Calculated band gaps for crystals of space group P3m1

The table lists the band gaps of 8 crystals of space group P3m1, calculated with HSEsol in VASP 6.6.1. The geometries used here come from earlier relaxations with PBE+D3(BJ). The mean atomic mass was obtained from the formula and is not an output of the runs.

```
crystal    mean atomic mass (u)  band gap (eV)
Ti2SeS3                   45.15           0.00
AlBAs2                    46.91           0.00
Ti2WMoS8                  52.67           0.00
WMoSe2S2                  83.64           1.21
CuBiPCl                   84.74           1.25
CuBiAsCl                  95.72           1.28
ZrHf3P4I4                104.85           2.12
CuBiSbCl                 107.43           0.93
```

Compared pair by pair, the crystal whose band gap is larger usually has the higher mean atomic mass too. CuBiPCl and CuBiSbCl run counter to this tendency. The band gap of CuBiPCl (1.25 eV) exceeds that of CuBiSbCl (0.93 eV), whereas the mean atomic mass of CuBiPCl (84.74 u) is lower than that of CuBiSbCl (107.43 u). Replacing one element down its group does not move the band gap consistently: CuBiPCl 1.25 eV, CuBiAsCl 1.28 eV, CuBiSbCl 0.93 eV. The 3 crystals that contain sulfur have a mean band gap of 0.40 eV, the others a mean of 1.12 eV.